**Antimony-doped crystals: calculated density of states near the Fermi level and substitution energy**

Calculated values only: density of states near the Fermi level and substitution energy of 18 antimony-doped crystals, obtained with VASP at the PBE+D3(BJ) level.

| crystal | crystal structure | defect | DOS within 0.4 eV of the Fermi level (states/eV per atom) | substitution energy (eV) |
|---|---|---|---|---|
| TaWMo2Se8 | P3m1 | Sb-doped, cell of 36 atoms | 0.220 | 1.889 |
| ReMoSeS3 | P3m1 | Sb-doped, −3% biaxial strain in the (0001) plane, cell of 24 atoms | 0.228 | 0.201 |
| HfTiSe4 | P-3m1 | Sb-doped, cell of 24 atoms | 0.236 | 2.959 |
| ZrSnTeSe3 | P3m1 | Sb-doped, cell of 24 atoms | 0.243 | 0.711 |
| Pt3Se5S | P3m1 | Sb-doped, cell of 36 atoms | 0.249 | 0.055 |
| NbW2MoSe8 | Pmm2 | Sb-doped, cell of 24 atoms | 0.261 | 3.353 |
| Ta2PdS6 | C2/m | Sb-doped, cell of 27 atoms | 0.262 | 1.984 |
| TaMo3Te2S6 | P-6m2 | Sb-doped, cell of 36 atoms | 0.276 | 0.619 |
| TiSn2Se5S | Cm | Sb-doped, cell of 27 atoms | 0.279 | 0.377 |
| Hf4Te5Se3 | P3m1 | Sb-doped, cell of 36 atoms | 0.286 | 1.312 |
| TiPtTe3S | Pm | Sb-doped, cell of 24 atoms | 0.287 | 0.205 |
| TiMoSe3S | P3m1 | Sb-doped, cell of 24 atoms | 0.335 | 1.442 |
| NbMoS4 | Pmma | Sb-doped, cell of 24 atoms | 0.390 | 4.912 |
| Hf2NbTe4S2 | P3m1 | Sb-doped, cell of 36 atoms | 0.467 | 2.607 |
| Sn2Te2SeS | P3m1 | Sb-doped, cell of 24 atoms | 0.468 | 0.326 |
| ZrTeSe | P-6m2 | Sb-doped, cell of 24 atoms | 0.481 | 1.811 |
| TiMoTe2S2 | P-6m2 | Sb-doped, cell of 24 atoms | 0.608 | 0.885 |
| NbWTe2Se2 | P-6m2 | Sb-doped, cell of 24 atoms | 0.622 | 2.676 |

Between Sb-doped Pt3Se5S (0.055 eV) and Sb-doped NbMoS4 (4.912 eV) lies the whole spread of substitution energy in this table. Here the density of states near the Fermi level gives no useful hint about the substitution energy. Splitting the table, the 4 crystals that contain niobium give a mean substitution energy of 3.387 eV, and the remaining ones 1.055 eV. The density of states near the Fermi level hardly separates Sb-doped Hf2NbTe4S2 (0.467 states/eV per atom) from Sb-doped Sn2Te2SeS (0.468 states/eV per atom), yet the substitution energy does: 2.607 eV against 0.326 eV. The defects are neutral. Their energies are for atoms exchanged with the pure elements.